We calculated the elastic constant C33, volume per atom, elastic constant C12 and elastic constant C13 of 8 crystals of space group I4/mmm with r2SCAN in the unnamed code, and the table summarizes the results.

```
crystal     C33 (GPa)  volume per atom (Å³)  C12 (GPa)  C13 (GPa)
Ba8As4H2O       82.62                31.012      25.56         19
LiHf2           36.21                20.886      26.13         41
AlCu2          213.13                12.299     153.64        119
Zr2HfN3        541.30                11.913     217.11        119
TiMo2          336.97                15.696      96.04        120
Al4Co2AgRu     238.44                12.837     104.82        139
PtRhRu2        480.30                13.963     209.55        218
TiIr3          505.91                14.351     232.78        221
```

Looking at the volume per atom column, the largest value is 31.012 Å³ for Ba8As4H2O and the smallest is 11.913 Å³ for Zr2HfN3. Crystals with a higher elastic constant C12 mostly have a smaller volume per atom, though this is a tendency and not a strict rule. TiIr3 and AlCu2 go against this trend. TiIr3 has the higher elastic constant C12 of the two (232.78 GPa against 153.64 GPa), yet its volume per atom (14.351 Å³) is larger than that of AlCu2 (12.299 Å³).